**Calculated volume per atom, density and minimum direct gap for crystals that contain gallium**

For 9 crystals that contain gallium we calculated the volume per atom, density and minimum direct gap with WC in SIESTA, and the table collects the results. Keep in mind that the mean atomic mass comes from the formula, not from the calculations.

```
crystal            volume per atom (Å³)  density (g/cm³)  mean atomic mass (u)  minimum direct gap (eV)
LiGaO2 (I4_1/amd)                 8.901              5.1                 27.17                    3.415
GaAlN2 (P-4m2)                   11.033              4.7                 31.18                    2.855
ScGaO3 (P3m1)                    10.839              5.0                 32.54                    2.523
Ga2S3 (Imm2)                     21.247              3.7                 47.13                    1.420
SrLaGaO4 (I4mm)                  13.307              6.4                 51.46                    3.522
GaAgO2 (P6_3/mmc)                12.123              7.2                 52.40                    1.692
Ga2HgS4 (I-4)                    22.524              4.9                 66.90                    1.713
GaInAsP (R3m)                    24.544              4.9                 72.61                    0.266
Al3GaOs2 (C2)                    13.997             10.5                 88.52                    0.914
```

In general, a larger volume per atom comes with a higher mean atomic mass in this table, with some exceptions. One pair that breaks the pattern is Ga2S3 and GaAgO2. The volume per atom of Ga2S3 is 21.247 Å³ and that of GaAgO2 is 12.123 Å³, yet the mean atomic mass of Ga2S3, 47.13 u, is lower than the 52.40 u of GaAgO2. If we split the table, the 4 crystals that contain oxygen average 11.293 Å³ in volume per atom, and the others average 18.669 Å³.